Here we compare 9 crystals that contain lutetium. For each, the table gives the volume per atom, maximum zone-centre phonon frequency without LO shift and minimum optical phonon frequency. These were calculated with PBEsol, using the unnamed plane-wave code.

| crystal | structure | volume per atom (Å³) | max. phonon at Γ, no LO shift (cm⁻¹) | min. optical phonon at Γ (cm⁻¹) |
|---|---|---|---|---|
| LuRh3C | Pm-3m | 13.72 | 397 | 117.9 |
| LuAl2 | cubic Laves | 18.82 | 431 | 110.8 |
| Lu4O | Pm-3m | 21.04 | 294 | 110.5 |
| LuAlO3 | P6_3/mmc | 11.26 | 826 | 79.6 |
| Lu4As3P | Pm-3m | 21.54 | 255 | 76.1 |
| Lu4BiSbS4 | P4/mmm | 24.70 | 340 | −29.2 |
| LaLuIn2O6 | R32 | 13.43 | 631 | −166.3 |
| LuNbPb2O6 | Fm-3m | 14.08 | 836 | −186.1 |
| Lu2TaN3O | Immm | 13.03 | 811 | −352.1 |

Look at the volume per atom and the maximum zone-centre phonon frequency without LO shift side by side. Where the volume per atom is larger, the maximum zone-centre phonon frequency without LO shift is mostly lower. One exception is LuNbPb2O6 against LaLuIn2O6. LuNbPb2O6 has the larger volume per atom (14.08 Å³ against 13.43 Å³). Yet its maximum zone-centre phonon frequency without LO shift is higher: 836 cm⁻¹ against 631 cm⁻¹. In the phonon table, a negative frequency stands for an imaginary one. An imaginary frequency means that the structure is not stable in this form.